Using VASP 6.6.1, the band gaps were calculated at the LAK level for 13 crystals of space group Imm2 that contain sulfur, and the values are summarised in the following table. All calculations were carried out on structures relaxed beforehand with PBEsol. The mean atomic mass is not a calculated quantity but follows directly from the chemical formula.

```
crystal       mean atomic mass (u)  band gap (eV)
Mg3TeSeS                     51.92          2.855
Mg2Hg3S5                     81.07          1.403
Sn2SeS3                      68.76          1.203
Cd3TeSeS                     95.98          1.272
MgZn2S3                      41.87          3.629
In2Sb2Te4SeS                109.46          0.000
Cd2SnTeS2                    89.21          0.000
WSnTe2S2                    103.64          0.000
SnPb2TeS2                   120.80          0.423
Zn3TeSeS                     72.46          2.026
Zn5TeSeS3                    62.97          2.027
Hg2SnTeS2                   118.60          0.000
Ga2Sb2Te4SeS                100.44          0.000
```

The mean atomic mass broadly decreases as the band gap increases across the table. The comparison of SnPb2TeS2 with Cd2SnTeS2 runs counter to this trend. Although SnPb2TeS2 has the larger band gap of the two (0.423 eV against 0.000 eV), its mean atomic mass is higher (120.80 u against 89.21 u). Averaged over the 3 crystals that contain magnesium, the band gap is 2.629 eV. For the other crystals the mean is 0.695 eV.